# Iron-doped crystals compared by substitution energy, change in volume per atom, density of states near the Fermi level and distance to the site's neighbours

Each row is one of 12 iron-doped crystals. The columns give substitution energy, change in volume per atom, density of states near the Fermi level and distance to the site's neighbours. Every value was calculated with PBEsol, using VASP.

```
crystal  crystal structure                      defect  substitution energy (eV)  change in volume (%)  DOS within 0.4 eV of the Fermi level (states/eV per atom)  mean distance to neighbours (Å)
AlGaAsN               P3m1  Fe-doped, cell of 32 atoms                      0.28                 −2.73                                                       0.21                            2.219
NiSi2             fluorite  Fe-doped, cell of 24 atoms                     −0.78                 −1.56                                                       0.23                            2.281
RuB2                  Pmmn  Fe-doped, cell of 24 atoms                      0.14                 −1.75                                                       0.28                            2.118
Pt2Si               I4/mmm  Fe-doped, cell of 24 atoms                      0.60                 −1.87                                                       0.28                            2.627
CoCuSi4               R-3m  Fe-doped, cell of 24 atoms                      0.04                 −0.26                                                       0.29                            2.295
Al3NiPt               P3m1  Fe-doped, cell of 30 atoms                      1.98                 −1.30                                                       0.32                            2.542
Zn11Ir2              I-43m  Fe-doped, cell of 26 atoms                      0.94                 −1.18                                                       0.34                            2.587
Al2Cu               I4/mcm  Fe-doped, cell of 24 atoms                     −0.26                 −0.90                                                       0.40                            2.470
ZnNiSb        half-Heusler  Fe-doped, cell of 24 atoms                      1.03                  0.28                                                       0.45                            2.542
YCo2Ge2             I4/mmm  Fe-doped, cell of 25 atoms                      0.23                  0.14                                                       0.69                            2.295
AlCo                  R-3m  Fe-doped, cell of 32 atoms                      0.27                  0.39                                                       0.92                            2.582
Zr2Rh               I4/mcm  Fe-doped, cell of 24 atoms                      1.25                 −0.68                                                       1.25                            2.721
```

The highest density of states near the Fermi level belongs to Fe-doped Zr2Rh, at 1.25 states/eV per atom. The lowest belongs to Fe-doped AlGaAsN, at 0.21 states/eV per atom. Sorting by change in volume per atom roughly sorts by density of states near the Fermi level too. The crystals with a larger change in volume per atom mostly show a higher density of states near the Fermi level. Fe-doped ZnNiSb and Fe-doped Zr2Rh form an exception. Fe-doped ZnNiSb has a larger change in volume per atom (0.28 % against −0.68 %). Its density of states near the Fermi level is lower all the same (0.45 states/eV per atom against 1.25 states/eV per atom). Fe-doped CoCuSi4 and Fe-doped Zn11Ir2 form another exception. Fe-doped CoCuSi4 has the larger change in volume per atom, at −0.26 % against −1.18 %. Yet its density of states near the Fermi level is lower, at 0.29 states/eV per atom against 0.34 states/eV per atom.

The defects carry no charge. The energies assume atoms are exchanged with the pure elements.